We calculated the maximum atomic spin moment and volume per atom of 15 crystals of space group P3m1 that contain selenium with PBE+D3(BJ), using GPAW, and collect the results in the table below.

| crystal | max. spin moment of an atom (μB) | volume per atom (Å³) |
|---|---|---|
| VWTe2SeS | 0.75 | 20.82 |
| VSn4SeS9 | 1.19 | 21.63 |
| VSnSe4 | 1.27 | 22.57 |
| Ti2VSe4S2 | 1.00 | 19.11 |
| HfV4Se5S5 | 0.98 | 18.56 |
| V2TeSe3 | 0.74 | 20.02 |
| Hf3V2Te2Se8 | 1.29 | 22.83 |
| VPbSe3S | 1.32 | 22.11 |
| Ti2VTe3Se3 | 1.02 | 22.50 |
| Ti3VSe3S5 | 0.80 | 18.93 |
| V2Sn3Se8S2 | 1.31 | 22.46 |
| VMo3Se3S5 | 0.72 | 17.98 |
| HfTaVSe6 | 1.17 | 21.37 |
| Zr3V2Se8S2 | 1.22 | 21.49 |
| Hf3V2Te4Se6 | 1.25 | 23.97 |

- In general, the volume per atom increases with the maximum atomic spin moment, so that a larger maximum atomic spin moment mostly goes along with a larger volume per atom.
- For VPbSe3S and Hf3V2Te4Se6 the trend is reversed: VPbSe3S has the larger maximum atomic spin moment of the two (1.32 μB against 1.25 μB), while its volume per atom is smaller (22.11 Å³ against 23.97 Å³).
- HfV4Se5S5 and V2TeSe3 provide another counterexample, since HfV4Se5S5 combines the larger maximum atomic spin moment of the two (0.98 μB vs. 0.74 μB) with a volume per atom that is smaller than that of V2TeSe3 (18.56 Å³ vs. 20.02 Å³).
- Separating the 3 crystals that contain tin from the rest gives mean values of the maximum atomic spin moment of 1.26 μB and 1.02 μB, respectively.